## Summary of mean nearest-neighbour distance and surface energy for films with (010) faces

All values in the table are calculated. They cover the mean nearest-neighbour distance and surface energy of 14 films with (010) faces and come from PET-OMAD-S runs in UPET.

| crystal | crystal structure | film | mean nearest-neighbour distance (Å) | surface energy (J/m²) |
|---|---|---|---|---|
| Nb2AsP(010) | Imm2 | 8.5 Å | 2.51 | 2.6 |
| NbMo(010) | Cmmm | 9.1 Å | 2.69 | 2.5 |
| W2MoSi6(010) | Fmmm | 7.9 Å | 2.54 | 2.5 |
| ZrTiSi2(010) | Pmc2_1 | 10.3 Å | 2.51 | 2.3 |
| TiSi2(010) | Fddd | 4.1 Å | 2.46 | 2.3 |
| TiSi(010) | Pnma | 7.3 Å | 2.45 | 2.1 |
| Al3InN4(010) | Cm | 4.8 Å | 1.86 | 2.0 |
| FeS2(010) | Pnnm | 8.1 Å | 2.15 | 1.4 |
| Li2Ga(010) | Cmcm | 4.7 Å | 2.66 | 1.0 |
| Al3Ga2As2P3(010) | Cm | 3.9 Å | 2.32 | 0.7 |
| LiTa2AgTe6(010) | C2/m | 7.3 Å | 2.75 | 0.7 |
| Pb5Te2Se2S(010) | R3m | 6.6 Å | 2.81 | 0.5 |
| LaTaO4(010) | Cmc2_1 | 15.0 Å | 2.03 | 0.5 |
| SrCl2(010) | Pnnm | 6.6 Å | 2.80 | 0.2 |

The values give no clear sign that surface energy and mean nearest-neighbour distance are connected in this set. The largest mean nearest-neighbour distance belongs to Pb5Te2Se2S(010) (2.81 Å), the smallest mean nearest-neighbour distance to Al3InN4(010) (1.86 Å).